The 11 crystals that contain zinc in the table are listed with their band gaps. These were obtained from calculations with PBEsol in CP2K 2026.2. The crystal structures had been relaxed with PBE beforehand. Unlike the other columns, the mean atomic mass is fixed by the chemical formula.

```
crystal      structure  band gap (eV)  mean atomic mass (u)
Mg5ZnO6           C2/m          3.123                    24
Ba2ZnMoO6        Fm-3m          2.233                    53
ZnSnO3             R-3          1.109                    46
Zn4SnS5          I-4m2          0.920                    54
MgZn5O6           P3m1          0.782                    37
Zn8Te3Se3S2         Pm          0.299                    75
Zn2NiAu         P4/mmm          0.000                    97
ZnSnO3              Cm          0.000                    46
Zn6TeSe5           R32          0.000                    76
MgZnSe2         P4/mmm          0.000                    62
Zn4Ni5Sn        P4/mmm          0.000                    67
```

The mean atomic mass is almost equal for Ba2ZnMoO6 and Zn4SnS5, at 53 u and 54 u. Their band gap differs clearly: 2.233 eV against 0.920 eV. In most cases, a crystal whose mean atomic mass is higher has a smaller band gap.

An exception: Ba2ZnMoO6, with a higher mean atomic mass than MgZn5O6 (53 u against 37 u), has a band gap of 2.233 eV, which is larger than the 0.782 eV of MgZn5O6. Averaged over the 5 crystals that contain oxygen, the band gap is 1.449 eV. Averaged over the others, it is 0.203 eV.